Single layers: band gap and mean nearest-neighbour distance

We calculated the band gap and mean nearest-neighbour distance for 7 single layers with AM05 in SIESTA 5.4.2, and the results are listed below.

| crystal | band gap (eV) | mean nearest-neighbour distance (Å) |
|---|---|---|
| MgCl2 | 6.3 | 2.5281 |
| MgBr2 | 5.1 | 2.6994 |
| MgI2 | 3.7 | 2.9463 |
| Zn4GePb3O8 | 2.1 | 2.0669 |
| GaBi2SbTe6 | 0.2 | 2.9512 |
| AgF | 0.0 | 2.3923 |
| Zr2HfTiTe8 | 0.0 | 2.8314 |

Of all the crystals in the table, GaBi2SbTe6 has the largest mean nearest-neighbour distance, 2.9512 Å, and Zn4GePb3O8 has the smallest, 2.0669 Å. In this table, the mean nearest-neighbour distance and the band gap are not related in any clear way. For MgI2, the mean nearest-neighbour distance is 2.9463 Å and the band gap is 3.7 eV. For GaBi2SbTe6, the mean nearest-neighbour distance is close at 2.9512 Å, but the band gap is clearly different at 0.2 eV.